For 12 crystals that contain lithium, the densities were calculated with PBEsol using GPAW. The results are collected in the following table. Unlike the other columns, the mean atomic mass is derived from the formula alone and not from the calculations.

```
crystal,structure,density (g/cm³),mean atomic mass (u)
LiPd2Sb,Heusler,9.154,85
LiGaTe2,P4/mmm,5.794,83
CaLiIn2,F-43m,4.983,69
Cs2LiVS4,Fddd,3.143,56
Li2Ge5,P4/mbm,5.434,54
LiGaSeS,I2_12_12_1,3.603,47
KLi2Sb,Heusler,3.212,44
Li4AlGaRh2,P-4m2,5.194,41
Li2CdGeS4,Pmn2_1,3.218,41
LiZn,I4_1/amd,4.296,36
LiTi2S4,spinel,3.027,33
K3Na3Li6As4,Cm,2.118,33
```

The data suggest that mean atomic mass and density are linked, in the sense that a higher density is mostly found together with a higher mean atomic mass. The trend does not hold for all pairs. The mean atomic mass of Cs2LiVS4 is higher than that of Li4AlGaRh2 (56 u against 41 u), but its density is lower (3.143 g/cm³ against 5.194 g/cm³). Since density is mean atomic mass over volume per atom, heavier atoms can be outweighed by a larger volume per atom. This is the case for Cs2LiVS4, whose volume per atom of 29.847 Å³ exceeds the 13.200 Å³ of Li4AlGaRh2, making Cs2LiVS4 the less dense of the two. The comparison between KLi2Sb and LiZn yields an additional exception, since KLi2Sb combines the higher mean atomic mass (44 u versus 36 u) with a density that is lower than that of LiZn (3.212 g/cm³ versus 4.296 g/cm³). The comparison between KLi2Sb and LiZn shows that atomic mass alone does not determine density. The atoms of KLi2Sb occupy more volume, at 22.587 Å³ per atom as opposed to 13.978 Å³, and this is why KLi2Sb is the less dense crystal despite its heavier atoms.